The table below gives the surface energy and maximum atomic spin moment of 8 films that contain aluminium, all calculated with PBEsol in the unnamed code.

| crystal | crystal structure | film | surface energy (J/m²) | max. spin moment of an atom (μB) |
|---|---|---|---|---|
| TiAlAg2(110) | P4/mmm | 6.3 Å | 1.391 | 0.5 |
| AlGaFe3(10-11) | R-3m | 12.5 Å | 2.076 | 2.2 |
| AlFe(110) | CsCl type | 10.3 Å | 2.264 | 1.8 |
| Al2GaCo3(110) | P4/mmm | 4.0 Å | 2.303 | 0.7 |
| MnAl2Co(110) | P4/mmm | 7.9 Å | 2.336 | 2.8 |
| MnAl2Si(10-10) | P6_3/mmc | 10.3 Å | 2.344 | 2.8 |
| AlFe3(111) | Cu3Au type | 10.4 Å | 2.373 | 2.3 |
| Al3Fe4(101) | I4/mmm | 8.7 Å | 2.428 | 2.6 |

With a surface energy of 2.303 J/m², Al2GaCo3(110) nearly matches MnAl2Co(110) (2.336 J/m²). Its maximum atomic spin moment of 0.7 μB, however, is clearly different from the 2.8 μB of MnAl2Co(110). A higher surface energy generally goes with a larger maximum atomic spin moment in this table, with some exceptions. Compared with AlGaFe3(10-11), Al2GaCo3(110) has the higher surface energy (2.303 J/m² against 2.076 J/m²) and yet the smaller maximum atomic spin moment (0.7 μB against 2.2 μB).